Using VASP, I obtained the formation energies of 14 crystals of two elements at the rev-vdW-DF2 level. These calculated values are listed in the table. The mean atomic mass is given for reference and comes from the chemical formula, not from any calculation.

```
crystal    structure  mean atomic mass (u)  formation energy (eV/atom)
CO2         P4_2/mnm                  14.7                       −1.38
SiC      zinc blende                  20.0                       −0.29
MnCl2      CdI2 type                  41.9                       −1.17
GeS         wurtzite                  52.3                       −0.19
AsS           Cmc2_1                  53.5                        0.02
Mn3Ge          Pm-3n                  59.4                       −0.04
Ga4P           P-43m                  62.0                        0.14
AlSb          P4/nmm                  74.4                        0.17
GaSb            Pa-3                  95.7                       −0.05
GeTe            Ibam                 100.1                        0.07
FeTe2           Pa-3                 103.7                       −0.19
PdSb4           Ccce                 118.7                       −0.07
PbSe       CsCl type                 143.1                       −0.37
Ta2Te         P4/nmm                 163.2                       −0.20
```

Of the crystals in the table, AlSb has the highest formation energy, 0.17 eV/atom, and CO2 has the lowest, −1.38 eV/atom. In this table I find no clear relation between the formation energy and the mean atomic mass.